# Ionisation energy, mean nearest-neighbour distance, electron affinity and minimum direct gap computed for films that contain hafnium

The table lists ionisation energy, mean nearest-neighbour distance, electron affinity and minimum direct gap for 6 films that contain hafnium, calculated with PBE in CP2K.

| crystal | crystal structure | film | ionisation energy (eV) | mean nearest-neighbour distance (Å) | electron affinity (eV) | minimum direct gap (eV) |
|---|---|---|---|---|---|---|
| HfTiO4(100) | I-4m2 | 5.8 Å | 6.79 | 1.898 | 4.228 | 2.813 |
| HfO2(100) | I4_1/amd | 4.0 Å | 7.14 | 1.963 | 2.824 | 4.542 |
| HfSnO4(001) | P2/c | 5.3 Å | 6.00 | 2.053 | 4.280 | 1.722 |
| ZrHfO4(001) | P2_1/c | 5.4 Å | 6.68 | 1.964 | 3.148 | 3.533 |
| BaHfS3(11-20) | P3m1 | 4.4 Å | 5.30 | 2.502 | 2.556 | 2.850 |
| HfGeO4(001) | I4_1/a | 7.8 Å | 7.49 | 1.852 | 4.066 | 3.663 |

Crystals with a higher ionisation energy mostly have a smaller mean nearest-neighbour distance. The trend does not hold for HfO2(100) and HfTiO4(100). HfO2(100) has the higher ionisation energy, 7.14 eV against 6.79 eV, but its mean nearest-neighbour distance is larger, 1.963 Å against 1.898 Å. At 2.502 Å, the mean nearest-neighbour distance of BaHfS3(11-20) is the largest mean nearest-neighbour distance in the table. At 1.852 Å, that of HfGeO4(001) is the smallest mean nearest-neighbour distance.